The maximum gap near the Fermi level and maximum atomic spin moment below were calculated for 13 point defects in crystals that contain nitrogen with PBE, using VASP 6.6.1.

| crystal | crystal structure | defect | max. gap near the Fermi level (eV) | max. spin moment of an atom (μB) |
|---|---|---|---|---|
| Si3N4 | P31c | N-on-Si antisite (site 2 of 2), cell of 28 atoms | 1.30 | 0.351 |
| Mg2GeSnN4 | Pc | 6.25% C | 0.85 | 0.338 |
| AlGa2N3 | P3m1 | Ga interstitial, cell of 37 atoms | 1.05 | 0.228 |
| AlN | zinc blende | Si-doped, cell of 54 atoms | 1.17 | 0.208 |
| Al3PN2 | Imm2 | P vacancy, cell of 29 atoms | 0.37 | 0.040 |
| Mg4TiN4 | P-43m | 25% C | 1.12 | 0.336 |
| Ge2N2O | Cmc2_1 | 25% H | 1.46 | 0.168 |
| BN | – | 25% C, sheet | 3.10 | 0.283 |
| AlB2N3 | Cmc2_1 | N interstitial, cell of 49 atoms | 3.14 | 0.442 |
| Si2GeN4 | I-42d | Al-doped, cell of 28 atoms | 3.00 | 0.059 |
| Si5GeN8 | Pm | Bi-doped, cell of 42 atoms | 1.75 | 0.175 |
| B6PN5 | Cm | O-doped, cell of 36 atoms | 0.55 | 0.177 |
| LiSiNO | Pca2_1 | Mn-doped, cell of 32 atoms | 1.40 | 3.757 |

No clear link between maximum atomic spin moment and maximum gap near the Fermi level appears here. With almost equal maximum atomic spin moments, 0.175 μB and 0.177 μB, Bi-doped Si5GeN8 and O-doped B6PN5 still differ clearly in maximum gap near the Fermi level: 1.75 eV against 0.55 eV.